Here I collect 20 films with (110) faces together with their ionisation energy and electron affinity. All values come from my own WC calculations in SIESTA.

| crystal | crystal structure | film | ionisation energy (eV) | electron affinity (eV) |
|---|---|---|---|---|
| ZnF2(110) | rutile | 13.3 Å | 8.427 | 5.0 |
| NbBO4(110) | I4_1/amd | 8.7 Å | 7.745 | 5.1 |
| SnS2(110) | I-42d | 11.7 Å | 6.343 | 5.0 |
| CdS(110) | zinc blende | 16.5 Å | 5.928 | 4.4 |
| CdO(110) | – | 9 Å, Cd at the surface | 5.760 | 5.2 |
| BaCdTe2(110) | – | 10 Å, Cd at the surface | 5.689 | 5.3 |
| GaCuSe2(110) | I-42d | 7.9 Å | 5.182 | 3.9 |
| TlCuSe2(110) | I-42d | 8.3 Å | 5.082 | 4.8 |
| K2IBr(110) | P4/mmm | 5.9 Å | 5.077 | 1.2 |
| FeN(110) | zinc blende | 6.0 Å | 5.040 | 5.0 |
| Sn(110) | diamond | 4.7 Å, H-capped | 4.881 | 3.5 |
| GaAs(110) | zinc blende | 12.1 Å | 4.849 | 3.9 |
| SiGe(110) | zinc blende | 9.9 Å, H-capped | 4.498 | 3.4 |
| GeSnTe2(110) | P4/mmm | 12.2 Å | 4.266 | 3.9 |
| GaBi(110) | zinc blende | 4.6 Å | 4.253 | 3.6 |
| LiZnP(110) | half-Heusler | 6.1 Å | 4.135 | 3.5 |
| BaSrTe2(110) | – | 10 Å, Sr at the surface | 4.052 | 2.0 |
| SrTe(110) | rock salt | 9.5 Å | 3.974 | 1.9 |
| InBi(110) | zinc blende | 12.1 Å | 3.959 | 3.9 |
| ScInN2(110) | P4/mmm | 4.6 Å | 3.820 | 3.7 |

Where the ionisation energy is higher, the electron affinity is mostly larger as well. Compare K2IBr(110) and InBi(110). The ionisation energy is 5.077 eV for K2IBr(110) and 3.959 eV for InBi(110), the electron affinity 1.2 eV and 3.9 eV. Here the crystal with the higher ionisation energy has the smaller electron affinity, contrary to the trend. SrTe(110) and InBi(110) have nearly the same ionisation energy (3.974 eV and 3.959 eV), but their electron affinity differs clearly: 1.9 eV against 3.9 eV.